### Density, density of states near the Fermi level, formation energy and mean nearest-neighbour distance of crystals that contain niobium

We calculated the density, density of states near the Fermi level, formation energy and mean nearest-neighbour distance of 9 crystals that contain niobium with PBEsol in the unnamed plane-wave code, and the results are listed below.

```json
[
  {"crystal": "TaNbAl2", "structure": "Heusler", "density (g/cm³)": 8.32, "DOS within 0.2 eV of the Fermi level (states/eV per atom)": 1.0, "formation energy (eV/atom)": 0.0413, "mean nearest-neighbour distance (Å)": 2.77},
  {"crystal": "NbMo3", "structure": "Fm-3m", "density (g/cm³)": 10.01, "DOS within 0.2 eV of the Fermi level (states/eV per atom)": 0.5, "formation energy (eV/atom)": -0.0898, "mean nearest-neighbour distance (Å)": 2.74},
  {"crystal": "NbCoRu", "structure": "Imma", "density (g/cm³)": 10.21, "DOS within 0.2 eV of the Fermi level (states/eV per atom)": 1.3, "formation energy (eV/atom)": -0.1220, "mean nearest-neighbour distance (Å)": 2.55},
  {"crystal": "Nb3Pt3Si2GeSn", "structure": "Pm", "density (g/cm³)": 10.89, "DOS within 0.2 eV of the Fermi level (states/eV per atom)": 0.5, "formation energy (eV/atom)": -0.4548, "mean nearest-neighbour distance (Å)": 2.53},
  {"crystal": "Ta2NbP3", "structure": "Amm2", "density (g/cm³)": 9.77, "DOS within 0.2 eV of the Fermi level (states/eV per atom)": 0.2, "formation energy (eV/atom)": -1.0515, "mean nearest-neighbour distance (Å)": 2.52},
  {"crystal": "ZrHfNb2N4", "structure": "P3m1", "density (g/cm³)": 9.66, "DOS within 0.2 eV of the Fermi level (states/eV per atom)": 0.3, "formation energy (eV/atom)": -1.5657, "mean nearest-neighbour distance (Å)": 2.20},
  {"crystal": "BaNb2PbO6", "structure": "P4/mmm", "density (g/cm³)": 7.79, "DOS within 0.2 eV of the Fermi level (states/eV per atom)": 0.3, "formation energy (eV/atom)": -2.5067, "mean nearest-neighbour distance (Å)": 2.19},
  {"crystal": "ZrNb2WN4", "structure": "P3m1", "density (g/cm³)": 10.12, "DOS within 0.2 eV of the Fermi level (states/eV per atom)": 0.4, "formation energy (eV/atom)": -1.1479, "mean nearest-neighbour distance (Å)": 2.17},
  {"crystal": "Ti5NbC3", "structure": "P31m", "density (g/cm³)": 5.23, "DOS within 0.2 eV of the Fermi level (states/eV per atom)": 0.9, "formation energy (eV/atom)": -0.6499, "mean nearest-neighbour distance (Å)": 2.11}
]
```

If you sort the crystals by mean nearest-neighbour distance, the formation energy generally climbs along with it, if not at every single step. Not all crystals follow this pattern. The mean nearest-neighbour distance is larger for ZrHfNb2N4 (2.20 Å) than for Ti5NbC3 (2.11 Å), whereas the formation energy of ZrHfNb2N4 (-1.5657 eV/atom) is lower than that of Ti5NbC3 (-0.6499 eV/atom).